The mean nearest-neighbour distance, band gap and electron affinity of 14 films that contain arsenic were computed at the r2SCAN level with VASP. The table below collects the results.

```
crystal             crystal structure    film  mean nearest-neighbour distance (Å)  band gap (eV)  electron affinity (eV)
B3SbAs2(010)                     Imm2  20.9 Å                                2.097            0.2                   4.660
Ga2BAs3(11-20)                   P3m1   5.8 Å                                2.246            0.3                   4.955
AlGa4As4P(100)                   Imm2   6.0 Å                                2.402            0.6                   4.827
Al2GaAsP2(010)                   Imm2   5.9 Å                                2.361            0.7                   5.004
AlTlAsP(11-20)                   P3m1   6.2 Å                                2.440            0.7                   4.697
InAs(110)                 zinc blende   6.5 Å                                2.633            0.7                   4.402
GaIn4As5(100)                     I-4  14.2 Å                                2.592            1.0                   3.797
Ga3In2SbAs4(11-20)                R3m   8.4 Å                                2.497            1.3                   3.822
In3SbAsP(010)                      Cm   8.9 Å                                2.602            1.3                   3.827
AlGa4Sb2As3(11-20)                R3m   4.1 Å                                2.462            1.7                   3.670
AlGaAsP(11-20)                   P3m1   9.8 Å                                2.368            1.7                   3.826
Al2SbAs(11-20)                    R3m   4.2 Å                                2.453            2.0                   3.628
Al4SbAs2P(11-20)                 P3m1   4.1 Å                                2.384            2.1                   3.661
YAsO4(001)                     I4_1/a   5.6 Å                                1.797            4.6                   3.151
```

The calculated electron affinity was largest for Al2GaAsP2(010) (5.004 eV) and smallest for YAsO4(001) (3.151 eV). Crystals with a larger band gap mostly had a smaller electron affinity. Al2GaAsP2(010) was an exception when compared with B3SbAs2(010). Its band gap was larger, 0.7 eV against 0.2 eV, and yet its electron affinity was larger, 5.004 eV against 4.660 eV.